The table lists 11 crystals that contain aluminium. For each, it gives the band gap and effective electron mass. The values were calculated with revPBE in FLEUR. A prior relaxation with PBE supplied the crystal structures.

```
crystal             band gap (eV)  electron mass (mₑ)
NaAlO2 (R-3m)               4.886                0.39
AlInO3 (R3c)                2.352                0.28
LuAl2BiO6 (R3)              3.052                0.46
AlAuO2 (R-3m)               0.601                0.52
Al2AsP (R3m)                1.472                0.33
LaYAl2O6 (R32)              4.569                1.35
SrMgTaAlO6 (F-43m)          2.080                0.38
Mg2TaAlO6 (Fm-3m)           1.741                0.32
AlBiO3 (R3c)                2.915                0.42
LaYAl2O6 (P-3m1)            3.523                0.41
AlN (wurtzite)              4.022                0.29
```

Effective electron mass and band gap showed no clear relation in this table. Of all the crystals, NaAlO2 reached the largest band gap: 4.886 eV. AlAuO2 had the smallest band gap: 0.601 eV.